**Density of states near the Fermi level and work function for a set of films with (100) faces**

The table below lists the density of states near the Fermi level and work function of 10 films with (100) faces, as calculated with vdW-DF in SIESTA. Relaxation of the crystal structures had been carried out with PBEsol in advance.

\begin{tabular}{lrrrr}
\hline
crystal & crystal structure & film & DOS within 0.2 eV of the Fermi level (states/eV per atom) & work function (eV) \\
\hline
CuAg2Sn(100) & Pmn2\_1 & 9.2 Å & 0.2 & 4.370 \\
TaVO4(100) & Cmmm & 6.6 Å & 0.3 & 4.440 \\
CaPd2As2(100) & I4/mmm & 6.4 Å & 0.4 & 3.908 \\
In3Hg2Sn5Bi5(100) & – & 9 Å, Hg at the surface & 0.4 & 3.682 \\
TiNbO4(100) & Cmmm & 6.6 Å & 0.4 & 4.760 \\
In3Tl2Sn5Bi5(100) & – & 9 Å, Tl at the surface & 0.5 & 3.777 \\
HfNiSi2(100) & Pmn2\_1 & 5.7 Å & 0.6 & 4.112 \\
TiTaSi2Ge2(100) & C2 & 8.5 Å & 0.6 & 4.155 \\
Co2Pd(100) & Immm & 6.5 Å & 1.1 & 4.138 \\
CoNi6(100) & C2/m & 14.9 Å & 1.4 & 4.287 \\
\hline
\end{tabular}

No clear relation between the density of states near the Fermi level and the work function is seen in this table. The density of states near the Fermi level ranges from 0.2 states/eV per atom for CuAg2Sn(100) to 1.4 states/eV per atom for CoNi6(100).